### Calculated densities of states near the Fermi level of crystals that contain ruthenium

This table presents the densities of states near the Fermi level of 9 crystals that contain ruthenium. The values were computed with LDA using PySCF. The atomic positions and cell shapes had been optimized beforehand with r2SCAN. The mean atomic mass is not a result of the calculations but follows directly from the chemical formula.

| crystal | structure | mean atomic mass (u) | DOS within 0.2 eV of the Fermi level (states/eV per atom) |
|---|---|---|---|
| Ru2WMo | P4/mmm | 120.48 | 1.0 |
| AlRu | CsCl type | 64.03 | 0.8 |
| PtRu2W | Amm2 | 145.26 | 0.7 |
| TaNb4Ru5 | P2/m | 105.79 | 0.7 |
| RuMo2Si6 | P-3m1 | 51.28 | 0.5 |
| Ir2RuSi6 | P-3m1 | 72.67 | 0.5 |
| Ta3Ru | P4/mmm | 160.98 | 0.4 |
| Sr2TiRuO6 | P4/mmm | 42.02 | 0.4 |
| NbAlRu2 | P4/mmm | 80.51 | 0.3 |

Of all the entries, Ru2WMo shows the highest density of states near the Fermi level (1.0 states/eV per atom) and NbAlRu2 the lowest (0.3 states/eV per atom). Knowing the density of states near the Fermi level of a crystal in the table gives little indication of its mean atomic mass.